Single layers and their calculated band gap, electron affinity and in-plane Young's modulus

The table below gives the band gap, electron affinity and in-plane Young's modulus of 10 single layers. I calculated all values with r2SCAN in the unnamed plane-wave code.

| crystal | band gap (eV) | electron affinity (eV) | in-plane Young's modulus (N/m) |
|---|---|---|---|
| PbCl2 | 3.48 | 4.11 | 16 |
| BN | 5.23 | 0.81 | 291 |
| Ge2BrN | 1.11 | 4.18 | 57 |
| GaInS2 | 2.34 | 4.19 | 71 |
| Bi2Se2O | 1.14 | 4.15 | 169 |
| PbBr2 | 3.18 | 4.10 | 15 |
| Pb2BrN | 1.27 | 4.71 | 42 |
| W3Te2Se4 | 1.44 | 3.63 | 111 |
| La2Se2O | 0.60 | 4.26 | 164 |
| Sn2BrN | 0.73 | 4.68 | 58 |

Crystals with a larger band gap mostly have a smaller electron affinity. PbCl2 does not fit this tendency: its band gap is larger than that of W3Te2Se4 (3.48 eV against 1.44 eV), yet its electron affinity is larger (4.11 eV against 3.63 eV). Another case I found runs against the trend as well. For GaInS2 the band gap is 2.34 eV and for Bi2Se2O it is 1.14 eV, so GaInS2 has the larger band gap. Even so, the electron affinity of GaInS2, 4.19 eV, is larger than that of Bi2Se2O, 4.15 eV. The electron affinity ranges from 0.81 eV for BN to 4.71 eV for Pb2BrN.